Below are calculated Poisson's ratio, maximum zone-centre phonon frequency without LO shift and estimated Vickers hardness for 10 crystals that contain antimony. The values come from PET-OMat-S calculations run in UPET 0.3.1.

| crystal | structure | Poisson's ratio | max. phonon at Γ, no LO shift (cm⁻¹) | estimated Vickers hardness (GPa) |
|---|---|---|---|---|
| AlGaIn3Sb5 | R3m | 0.29 | 298 | 3 |
| In2BSb2As | I-4m2 | 0.30 | 459 | 4 |
| Al4InSb5 | Imm2 | 0.26 | 308 | 4 |
| Al3In2Sb3As2 | Cm | 0.27 | 319 | 4 |
| Al4Sb3As | P3m1 | 0.26 | 345 | 4 |
| Al2GaSbAs2 | P3m1 | 0.25 | 352 | 5 |
| Al3BSbP3 | P3m1 | 0.30 | 585 | 5 |
| Ga6SbP5 | P3m1 | 0.25 | 362 | 6 |
| AlB3Sb4 | Amm2 | 0.24 | 555 | 7 |
| B3SbAsP | P3m1 | 0.17 | 761 | 16 |

B3SbAsP marks the upper end of the maximum zone-centre phonon frequency without LO shift range with 761 cm⁻¹, and AlGaIn3Sb5 the lower end with 298 cm⁻¹. The estimated Vickers hardness follows the maximum zone-centre phonon frequency without LO shift in most cases: a higher maximum zone-centre phonon frequency without LO shift, a higher estimated Vickers hardness. In2BSb2As and Al2GaSbAs2 do not follow this: In2BSb2As has the higher maximum zone-centre phonon frequency without LO shift (459 cm⁻¹ against 352 cm⁻¹), but its estimated Vickers hardness is lower (4 GPa against 5 GPa). The 4 crystals that contain boron have a mean maximum zone-centre phonon frequency without LO shift of 590 cm⁻¹. For the others, the mean is 331 cm⁻¹.